The mean nearest-neighbour distance, band gap and formation energy below were calculated for 6 crystals that contain silver with LDA, using CP2K 2026.2. Unlike the other columns, mean atomic mass is taken from the formula rather than calculated.

```
crystal                 mean atomic mass (u)  mean nearest-neighbour distance (Å)  band gap (eV)  formation energy (eV/atom)
GaAgTeS (I2_12_12_1)                    84.3                                 2.43            0.5                     −0.3825
InAgS2 (P-4m2)                          71.7                                 2.47            0.0                     −0.5086
Cs2TiAg2Se4 (P4_2/mcm)                  93.9                                 2.71            1.2                     −0.9614
GaAgTe2 (P-42_1m)                      108.2                                 2.77            0.0                     −0.0330
InAgSn2 (P-6m2)                        115.0                                 2.86            0.0                      0.0879
Cs2TiAg2Te4 (P4_2/mcm)                 115.5                                 2.91            0.8                     −0.7367
```

By and large, the crystals with the larger band gap are those with the lower formation energy. Compare GaAgTeS with InAgS2. With 0.5 eV, GaAgTeS has the larger band gap (against 0.0 eV), yet its formation energy of −0.3825 eV/atom is higher than the −0.5086 eV/atom of InAgS2.